## Computed degree of spin polarisation near the Fermi level and volume per atom across crystals of two elements

For 6 crystals of two elements, degree of spin polarisation near the Fermi level and volume per atom were computed with Quantum ESPRESSO 7.5 at the PBE level and are collected below.

```
crystal,structure,degree of spin polarisation (%),volume per atom (Å³)
MnSi,P2_13,51.83,11.523
Ni3Au,Fm-3m,69.41,12.762
CoPd,CsCl type,88.79,13.565
ZnCo,P6/mmm,44.84,14.504
MnPt,CsCl type,37.56,15.180
TiIn,CsCl type,5.58,19.373
```

Where the degree of spin polarisation near the Fermi level is higher, the volume per atom is usually smaller. This does not hold for CoPd and MnSi: CoPd has the higher degree of spin polarisation near the Fermi level (88.79 % against 51.83 %), but its volume per atom is larger (13.565 Å³ against 11.523 Å³). The largest volume per atom in the table belongs to TiIn (19.373 Å³), the smallest to MnSi (11.523 Å³).